Below are electron affinity, ionisation energy and minimum direct gap of 19 films with (111) faces. All values come from r2SCAN calculations in the unnamed plane-wave code.

| crystal | crystal structure | film | electron affinity (eV) | ionisation energy (eV) | minimum direct gap (eV) |
|---|---|---|---|---|---|
| YB6(111) | Pm-3m | 4.7 Å | 4.324 | 4.55 | 0.23 |
| Ge3F(111) | – | 10 Å, H-capped, F at the surface | 6.639 | 7.17 | 0.54 |
| Ge3Br(111) | – | 10 Å, H-capped, Br at the surface | 5.052 | 5.63 | 0.58 |
| Ge3Cl(111) | – | 10 Å, H-capped, Cl at the surface | 5.473 | 6.09 | 0.62 |
| Cu2O(111) | Pn-3m | 12.2 Å | 4.077 | 4.75 | 0.67 |
| Ge3H(111) | – | 10 Å, H-capped, H at the surface | 3.801 | 4.58 | 0.78 |
| Mg2C(111) | antifluorite | 12.5 Å | 1.997 | 3.00 | 1.00 |
| Cd3Br2F4(111) | – | 10 Å, Br at the surface | 4.852 | 7.54 | 2.69 |
| Cd3H2F4(111) | – | 10 Å, H at the surface | 3.139 | 5.87 | 2.92 |
| Cs2TeCl6(111) | Fm-3m | 12.1 Å | 3.267 | 6.24 | 3.09 |
| C(111) | diamond | 4.1 Å, H-capped | 0.653 | 4.14 | 3.49 |
| Cs2SnCl6(111) | Fm-3m | 6.2 Å | 3.620 | 7.13 | 3.52 |
| Cd3Cl2F4(111) | – | 10 Å, Cl at the surface | 5.013 | 8.57 | 3.56 |
| Li2Se(111) | antifluorite | 17.4 Å | 1.074 | 4.75 | 3.83 |
| CdF2(111) | fluorite | 15.8 Å | 4.685 | 8.60 | 4.18 |
| Ca3Br2F4(111) | – | 9 Å, Br at the surface | 3.010 | 7.84 | 4.83 |
| Ca3Cl2F4(111) | – | 9 Å, Cl at the surface | 2.780 | 8.96 | 6.18 |
| SrF2(111) | fluorite | 10.2 Å | 0.880 | 8.09 | 7.29 |
| CaF2(111) | fluorite | 9.4 Å | 0.918 | 8.48 | 7.77 |

Of the crystals listed, CaF2(111) has the largest minimum direct gap (7.77 eV) and YB6(111) the smallest minimum direct gap (0.23 eV). The minimum direct gap and the electron affinity largely run against each other: a larger minimum direct gap usually comes with a smaller electron affinity. The trend does not hold for CdF2(111) and Mg2C(111). With 4.18 eV against 1.00 eV, the minimum direct gap of CdF2(111) is larger, while its electron affinity, 4.685 eV against 1.997 eV, is larger. Cd3Cl2F4(111) is a further exception: its minimum direct gap is larger than that of Ge3H(111) (3.56 eV against 0.78 eV), yet its electron affinity is larger (5.013 eV against 3.801 eV). Similar minimum direct gap does not mean similar electron affinity: C(111) and Cs2SnCl6(111) have 3.49 eV and 3.52 eV, but 0.653 eV and 3.620 eV. The mean minimum direct gap is 6.26 eV for the 3 crystals that contain calcium and 2.44 eV for the remainder.